Calculated minimum direct gaps of crystals that contain oxygen

Using GPAW with TASK, we calculated the minimum direct gaps of 15 crystals that contain oxygen. Here are the numbers. Before these calculations, all structures were relaxed with PBE. The mean atomic mass is not a calculated result. It follows directly from the formula.

| crystal | structure | mean atomic mass (u) | minimum direct gap (eV) |
|---|---|---|---|
| PbZrO3 | cubic perovskite | 69.28 | 3.818 |
| Ba2GeO4 | I4/mmm | 58.76 | 3.773 |
| ZnIn2O4 | spinel | 51.29 | 2.708 |
| BaSrZrTiO6 | Pmm2 | 46.00 | 3.409 |
| LaAlO3 | cubic perovskite | 42.78 | 4.951 |
| ZnGa2O4 | spinel | 38.40 | 3.962 |
| GeO2 | Pbcn | 34.88 | 2.809 |
| ScNbO4 | P-4m2 | 33.64 | 2.871 |
| ScGaO3 | R3c | 32.54 | 5.162 |
| NbAlO4 | P-4m2 | 30.65 | 2.827 |
| Mg2ZnO3 | P-3m1 | 27.00 | 4.880 |
| KAlO2 | Fd-3m | 24.52 | 5.979 |
| MgTiO3 | cubic perovskite | 24.03 | 3.413 |
| VAlO4 | I-4m2 | 23.65 | 1.183 |
| TiSiO4 | Cmmm | 23.32 | 1.908 |

For the minimum direct gap, the range runs from 1.183 eV for VAlO4 up to 5.979 eV for KAlO2. The minimum direct gap and the mean atomic mass appear unrelated in this table, at least in any clear way.